**Values of band gaps calculated for crystals that contain copper**

The 14 crystals that contain copper in the table were treated with PBEsol+U in VASP, and their band gaps are given as calculated. Before these calculations, the geometries were relaxed with r2SCAN. The mean atomic mass is independent of the calculations, being determined by the formula.

```
crystal	band gap (eV)	mean atomic mass (u)
KCuO (I4/mmm)	1.731	39.55
Li2CuO2 (Immm)	0.828	21.88
Cu2O (Pn-3m)	0.795	47.70
Cu2SiSe3 (Cc)	0.728	65.35
Cu2GeTeS2 (Imm2)	0.493	65.24
CrCuS2 (R3m)	0.458	44.92
CuInS2 (I-42d)	0.374	60.62
ZnCu2GeSe4 (Aem2)	0.223	72.62
InCuSeS (Cc)	0.220	72.35
CaCu2O3 (Pmmn)	0.000	35.86
In5CuO8 (F-43m)	0.000	54.69
Sr2CuO3 (Immm)	0.000	47.80
CuO (P4_2/mmc)	0.000	39.77
NiCuO2 (P-4m2)	0.000	38.56
```

The band gap and the mean atomic mass show no clear relation in this table.